Listed here are 7 crystals of space group F-43m that contain oxygen with their band gap and lattice parameter a, each obtained from an RPBE calculation in SIESTA.

```
crystal	band gap (eV)	a (Å)
SiGeO4	3.57	7.82
TiSiO4	3.93	7.99
KNaNbSbO6	1.57	8.09
BaSrHfTiO6	2.37	8.22
ZrSiO4	5.28	8.33
ZnAl4CdO8	3.11	8.40
Sc4ZnCdO8	3.02	9.03
```

In this table, band gap and lattice parameter a show no clear relation to each other. The largest lattice parameter a in the table belongs to Sc4ZnCdO8, at 9.03 Å, and the smallest to SiGeO4, at 7.82 Å. The 3 crystals that contain silicon have a mean lattice parameter a of 8.05 Å, and the others one of 8.44 Å.